## Calculated band gap and ionisation energy for a set of sheets that contain zirconium

Listed below are 9 sheets that contain zirconium together with their band gap and ionisation energy. These quantities were computed with HSE06@PBE, and the calculations were run in GPAW. The calculations rest on crystal structures obtained beforehand by relaxation with r2SCAN+D3(BJ).

```
crystal	form	band gap (eV)	ionisation energy (eV)
ZrHf4Se10	single layer	1.40	5.99
ZrS2	2 layers	2.14	6.99
ZrHf3Se3S5	single layer	1.60	6.39
ZrHfSe3S	single layer	1.39	6.16
ZrPbBr6	2 layers	3.96	7.48
ZrHf2Se6	2 layers	1.31	5.98
ZrHfSn2S8	2 layers	2.19	7.19
Zr2HfSe6	4 layers	1.26	6.01
ZrSn3S8	single layer	1.81	7.25
```

In general, the ionisation energy tends to be higher where the band gap is larger. ZrHf4Se10 and ZrHfSe3S do not follow the tendency. The band gap is 1.40 eV for ZrHf4Se10 and 1.39 eV for ZrHfSe3S, so larger for ZrHf4Se10, while the ionisation energy of ZrHf4Se10 (5.99 eV) is lower than that of ZrHfSe3S (6.16 eV).